For each of 13 point defects in crystals that contain boron, the table shows the outward shift of the neighbours, defect formation energy and maximum shift of a host atom. These figures were computed with MACE-MPA-0, using MACE.

```
crystal	crystal structure	defect	mean outward shift of neighbours (Å)	defect formation energy (eV)	max. shift of a host atom (Å)
LaBC	I4mm	C vacancy, cell of 23 atoms	-1.024	0.674	1.0
AlB2PN2	Imm2	P vacancy, cell of 29 atoms	-0.280	0.954	0.4
GaBP2	P3m1	B-on-Ga antisite (site 1 of 2), cell of 32 atoms	-0.249	-0.070	0.3
B3PN2	P3m1	P vacancy, cell of 23 atoms	-0.181	-0.162	0.4
Fe2WB3	Amm2	W vacancy, cell of 35 atoms	-0.094	2.027	0.1
CoNiB	Fmmm	Ni vacancy, −2.4% biaxial strain in the (100) plane, cell of 23 atoms	-0.045	1.242	0.1
NbB2	P6/mmm	Nb vacancy, cell of 23 atoms	-0.028	3.331	0.0
Lu2AlGaB8	Amm2	Ga-on-Lu antisite, cell of 24 atoms	0.007	4.720	0.3
NbReB4	P-6m2	B vacancy (site 1 of 6), cell of 47 atoms	0.104	2.139	0.1
B6P	R-3m	P-on-B antisite (next to 5 B and 1 P), cell of 28 atoms	0.104	1.355	0.2
TiB	Pnma	B vacancy, cell of 31 atoms	0.144	1.233	0.1
GaB4P5	Cm	P vacancy (site 1 of 5), cell of 29 atoms	0.377	3.063	0.4
BAs	zinc blende	As vacancy, cell of 31 atoms	0.379	3.454	0.4
```

As a rule here, the outward shift of the neighbours is larger in crystals whose defect formation energy is higher. Compare the Nb vacancy in NbB2 with the B vacancy in TiB. With 3.331 eV against 1.233 eV, the Nb vacancy in NbB2 has the higher defect formation energy. Its outward shift of the neighbours, however, is smaller, at -0.028 Å against 0.144 Å. Of the crystals listed, 5 contain phosphorus. Their mean defect formation energy is 1.028 eV, while the remaining crystals average 2.353 eV. The defect formation energy ranges from -0.162 eV for the P vacancy in B3PN2 to 4.720 eV for the Ga-on-Lu antisite in Lu2AlGaB8.

The defects are neutral. Their energies are for atoms exchanged with the pure elements.